**Calculated energy of the first bright exciton and exciton binding energy of crystals that contain vanadium**

This table holds calculated values of the energy of the first bright exciton and exciton binding energy for 12 crystals that contain vanadium, obtained with HSE06+BSE in VASP 6.6.1. A relaxation with r2SCAN provides the crystal structures used here. We take the mean atomic mass directly from the formula rather than from the calculations.

```
crystal  structure  first bright exciton (eV)  binding energy of the lowest direct exciton (eV)  mean atomic mass (u)
VSnO4         Cmmm                       2.40                                              1.74                 38.94
VGa3O7         R3m                       3.77                                              1.63                 33.83
YVO4      I4_1/amd                       3.68                                              1.33                 33.97
VAlO4         Cmcm                       3.41                                              1.28                 23.65
YVO4        I4_1/a                       3.52                                              1.27                 33.97
V2O5          Pmmn                       3.00                                              1.21                 25.98
VGaO4         Cmcm                       3.70                                              1.13                 30.78
YScV2O8        I-4                       3.47                                              1.08                 30.31
VInO4         Cmcm                       3.71                                              1.08                 38.29
ScVO4         Cmcm                       3.77                                              0.98                 26.65
ScVO4       I4_1/a                       3.47                                              0.79                 26.65
BiVO4     I4_1/amd                       3.28                                              0.47                 53.99
```

The exciton binding energy ranges from 0.47 eV for BiVO4 to 1.74 eV for VSnO4. Across the table, the mean atomic mass gives no clear indication of the exciton binding energy. Although VSnO4 and VInO4 share almost the same mean atomic mass (38.94 u and 38.29 u), their exciton binding energy is clearly different, 1.74 eV and 1.08 eV.